Below are the minimum optical phonon frequency, lattice parameter a, elastic constant C12 and elastic constant C11 of 16 crystals with the Heusler structure. None of these numbers comes from experiment. They were all calculated in UPET 0.3.1 at the PET-OMAD-S level.

| crystal | min. optical phonon at Γ (cm⁻¹) | a (Å) | C12 (GPa) | C11 (GPa) |
|---|---|---|---|---|
| Li2MgPb | 117 | 6.7357 | 27.14 | 32.86 |
| MgInSn2 | 61 | 7.3480 | 52.67 | 33.42 |
| LiAg2Ge | 90 | 6.2945 | 73.49 | 84.94 |
| YAlAg2 | 90 | 6.7379 | 78.11 | 103.46 |
| YInAu2 | 69 | 6.8813 | 89.71 | 120.47 |
| ZrInCu2 | 131 | 6.3427 | 100.97 | 157.07 |
| ScInNi2 | 118 | 6.1840 | 109.13 | 165.69 |
| TiInCu2 | 135 | 6.1633 | 113.13 | 148.49 |
| ZrZnCu2 | 134 | 6.1229 | 113.96 | 154.14 |
| TiAlCu2 | 132 | 5.9568 | 118.73 | 157.49 |
| YPt2Sn | 36 | 6.7259 | 124.36 | 143.69 |
| TiGaCu2 | 140 | 5.9396 | 127.86 | 141.37 |
| TiAlPd2 | 80 | 6.1780 | 147.08 | 180.86 |
| AlGaNi2 | 145 | 5.7336 | 149.22 | 168.25 |
| TaGaCu2 | 150 | 6.0190 | 160.60 | 148.33 |
| TiNbRu2 | 180 | 6.1926 | 184.15 | 305.68 |

The elastic constant C11 and the elastic constant C12 tend to rise together in this table. A crystal with a higher elastic constant C11 will most often have a higher elastic constant C12. A few may break the pattern. The trend does not hold for every pair. Compare ZrInCu2 with TiGaCu2. The elastic constant C11 of ZrInCu2 is 157.07 GPa, that of TiGaCu2 is 141.37 GPa. But the elastic constant C12 of ZrInCu2 is lower, at 100.97 GPa against 127.86 GPa. Here is a series: TiAlCu2 118.73 GPa, TiGaCu2 127.86 GPa, TiInCu2 113.13 GPa. Going down the group, the elastic constant C12 goes up at some steps and down at others. Which crystal has the highest elastic constant C12? It is TiNbRu2, at 184.15 GPa. The lowest belongs to Li2MgPb, at 27.14 GPa. In this table, 3 crystals contain gallium. Their mean elastic constant C12 is 145.89 GPa. The remaining crystals average 102.51 GPa.